# Calculated maximum atomic spin moment and gap between filled and empty levels for point defects in crystals that contain chlorine

Listed here are 11 point defects in crystals that contain chlorine, each with its maximum atomic spin moment and gap between filled and empty levels as calculated in VASP at the HSE06 level. Before these calculations, all structures were relaxed with PBE.

| crystal | crystal structure | defect | max. spin moment of an atom (μB) | gap between filled and empty levels (eV) |
|---|---|---|---|---|
| Cs2InAgCl6 | Fm-3m | 16.7% Se | 0.54 | 0.0 |
| Li4AgCl5 | I4/mmm | 10% Se | 0.37 | 0.0 |
| K4I3Cl | Pm-3m | K vacancy (next to 2 Cl and 4 I), cell of 31 atoms | 0.11 | 0.1 |
| Cs4TiGeCl12 | R-3m | Cl vacancy (next to 1 Ti), cell of 35 atoms | 0.90 | 0.1 |
| Cs2Rb2BrCl3 | Pmm2 | Cs vacancy (site 2 of 2), +0.8% biaxial strain in the (100) plane, cell of 31 atoms | 0.11 | 0.2 |
| Cs2SnCl6 | Fm-3m | Al-doped, cell of 36 atoms | 0.13 | 0.5 |
| FeCl3 | – | Zr-doped, sheet, cell of 32 atoms | 4.09 | 0.6 |
| CsMgCl3 | P6_3/mmc | Cs interstitial, cell of 31 atoms | 0.13 | 1.1 |
| CsCl | rock salt | Te-doped, cell of 32 atoms | 0.47 | 1.2 |
| Na4BrCl3 | Immm | 8.33% Se, −0.75% biaxial strain in the (100) plane | 0.51 | 1.3 |
| LiCl | wurtzite | Te-doped, cell of 48 atoms | 0.47 | 1.3 |

No clear trend links the maximum atomic spin moment to the gap between filled and empty levels in the data shown here.